Calculated mean nearest-neighbour distance, net spin moment per atom, formation energy and density of crystals that contain silicon

We calculated the mean nearest-neighbour distance, net spin moment per atom, formation energy and density of 6 crystals that contain silicon with PBEsol, using VASP 6.6.1, and collect the results here.

```
crystal      structure  mean nearest-neighbour distance (Å)  net moment per atom (μB)  formation energy (eV/atom)  density (g/cm³)
ZrCo3Ni3Si6       Cmm2                               2.3603                     0.033                     −0.6715              6.6
CoNiSi2           Pmm2                               2.3374                     0.065                     −0.5614              6.5
Co8Si7Ge            Cm                               2.2643                     0.065                     −0.5747              6.7
Co2NiPd3Si3         Pm                               2.2939                     0.087                     −0.5658              8.6
VCo8Si2Ge           Pm                               2.3177                     0.186                     −0.3796              8.5
TaMnSi2Pb2        C2/m                               2.6970                     0.547                      0.3115             10.2
```

The formation energy spans from −0.6715 eV/atom for ZrCo3Ni3Si6 to 0.3115 eV/atom for TaMnSi2Pb2. As a rule, the formation energy is higher where the net spin moment per atom is larger, with some exceptions. Compare Co2NiPd3Si3 and CoNiSi2. The net spin moment per atom is larger for Co2NiPd3Si3 (0.087 μB against 0.065 μB), but the formation energy of Co2NiPd3Si3 is lower (−0.5658 eV/atom against −0.5614 eV/atom), contrary to the trend.